## Calculated minimum optical phonon frequency, density and mean nearest-neighbour distance of crystals that contain phosphorus

Calculations with MACE-MPA-0, run in MACE, supply the minimum optical phonon frequency, density and mean nearest-neighbour distance of the 10 crystals that contain phosphorus in the table.

```
crystal    structure  min. optical phonon at Γ (cm⁻¹)  density (g/cm³)  mean nearest-neighbour distance (Å)
GaFe2P          P2_1                              117              7.6                                 2.23
Al2GaAs2P       Imm2                              102              3.7                                 2.41
CaEuMn4P4       P2/m                               93              5.2                                 2.36
ZnGeAsP         P3m1                               73              4.6                                 2.37
Fe3PO7           R3m                               20              3.8                                 1.77
Bi4P3Cl3          Cm                               15              5.7                                 2.61
Au2PbP2         Cmcm                               12             10.1                                 2.42
CoPtAsP         Pmm2                              −61              9.9                                 2.39
Na3Ag3P2        Pmmm                              −68              3.6                                 2.64
TaNb3P4         Pmmm                             −118              8.0                                 2.46
```

- GaFe2P has the highest minimum optical phonon frequency in the table, 117 cm⁻¹, and TaNb3P4 the lowest, −118 cm⁻¹.
- A higher minimum optical phonon frequency usually goes with a smaller mean nearest-neighbour distance, although the trend is not strict.
- Compare Al2GaAs2P with Fe3PO7: the minimum optical phonon frequency of Al2GaAs2P, 102 cm⁻¹, exceeds that of Fe3PO7, 20 cm⁻¹, yet the mean nearest-neighbour distance of Al2GaAs2P, 2.41 Å, is larger than the 1.77 Å of Fe3PO7.

A minus sign in the phonon frequencies of this table indicates an imaginary frequency, which means the structure is not stable in this form. Calculations of this kind do not show whether all of these crystals can be made, and some of them exist only on paper.